Below are volume per atom and density of 14 crystals of four elements. We calculated them with VASP 6.6.1 at the PBE level. The mean atomic mass follows directly from each formula.

| crystal | structure | volume per atom (Å³) | density (g/cm³) | mean atomic mass (u) |
|---|---|---|---|---|
| Al2CdGeO6 | R3 | 10.030 | 5.5 | 33.50 |
| Sc2AlInN4 | R3m | 11.149 | 5.4 | 35.97 |
| NaMnFeO4 | Imma | 11.378 | 4.1 | 28.25 |
| BaMn2CdO6 | P-6m2 | 13.090 | 5.8 | 45.56 |
| AlNiCuPt | F-43m | 13.160 | 10.9 | 86.08 |
| AlGa2In3N6 | Cm | 13.610 | 6.0 | 49.58 |
| Co2NiPtSi8 | R3m | 13.800 | 6.0 | 49.69 |
| LuScBi2O6 | P3m1 | 14.037 | 8.7 | 73.39 |
| NbAl7Rh3W | P312 | 15.256 | 7.0 | 64.53 |
| GaIn2SbN2 | P3m1 | 19.623 | 6.3 | 74.86 |
| Sr2TiMoS6 | I4/m | 21.287 | 4.0 | 51.14 |
| Al4SbAs2P | P-42m | 24.380 | 3.5 | 51.31 |
| AgSn2Bi2Sb | P-6m2 | 27.907 | 8.8 | 147.50 |
| Rb2CuBiCl6 | P4/mmm | 30.468 | 3.6 | 65.62 |

The volume per atom ranges from 10.030 Å³ for Al2CdGeO6 to 30.468 Å³ for Rb2CuBiCl6. Where the volume per atom is larger, the mean atomic mass is usually higher too. Compare Sr2TiMoS6 (volume per atom 21.287 Å³, mean atomic mass 51.14 u) with AlNiCuPt (volume per atom 13.160 Å³, mean atomic mass 86.08 u). Here the crystal with the larger volume per atom has the lower mean atomic mass. The mean volume per atom is 24.137 Å³ for the 3 crystals that contain bismuth. It is 15.160 Å³ for all other entries.